# Effective electron mass and band gap for a set of crystals of space group P4/mmm that contain oxygen

For this part of the work we calculated the effective electron mass and band gap of 11 crystals of space group P4/mmm that contain oxygen, using optB88-vdW as implemented in VASP, and the results are collected in the table below. The geometries entering these calculations come from an earlier relaxation with PBE. No calculation stands behind the mean atomic mass, which we obtained from the formula of each crystal.

| crystal | electron mass (mₑ) | mean atomic mass (u) | band gap (eV) |
|---|---|---|---|
| SrCaZr2O6 | 0.52 | 40.61 | 3.37 |
| LaYAl2O6 | 0.55 | 37.78 | 3.21 |
| HfSnPb2O6 | 0.29 | 80.76 | 2.45 |
| Ba2ZrTiO6 | 0.66 | 50.97 | 2.20 |
| RbZr2BiO6 | 0.43 | 57.29 | 1.96 |
| CsZr2BiO6 | 0.39 | 62.03 | 1.95 |
| Sr3Ti2SnO9 | 0.66 | 41.42 | 1.84 |
| LiZr2BiO6 | 0.46 | 49.44 | 1.82 |
| NaZr2BiO6 | 0.43 | 51.04 | 1.82 |
| Ba3Ti2SnO9 | 0.67 | 51.36 | 1.76 |
| Ti2Ge3SnO9 | 0.31 | 38.42 | 1.43 |

No consistent trend links the band gap to the effective electron mass across these crystals. The largest band gap in the table belongs to SrCaZr2O6 (3.37 eV), and the smallest to Ti2Ge3SnO9 (1.43 eV). The mean band gap of the 4 crystals that contain titanium is 1.81 eV. The crystals that remain have a mean band gap of 2.37 eV.